Calculated mean nearest-neighbour distance and band gap for sheets that contain indium

The table lists mean nearest-neighbour distance and band gap for 9 sheets that contain indium, calculated with PBEsol in CP2K 2026.2.

```
crystal        mean nearest-neighbour distance (Å)  band gap (eV)
In2Sb2TeSe5                                  2.795            0.6
ScInSb6Te4Se8                                2.832            0.4
InSbSe3                                      2.774            0.7
GaIn3TeSe3                                   2.606            1.6
ScInTe2S                                     2.756            0.2
AlIn5Te3Se3                                  2.670            1.4
InSbTe3                                      2.981            0.2
In2Sb2Te5Se                                  2.916            0.3
Al5InTe3Se3                                  2.552            1.8
```

5 entries contain antimony. Their band gap averages 0.4 eV, compared with 1.2 eV for the others. The band gap and the mean nearest-neighbour distance tend to move in opposite directions across the table. Counterexample: ScInSb6Te4Se8, band gap 0.4 eV, mean nearest-neighbour distance 2.832 Å, against ScInTe2S, band gap 0.2 eV, mean nearest-neighbour distance 2.756 Å. The band gap is larger for ScInSb6Te4Se8, the mean nearest-neighbour distance larger.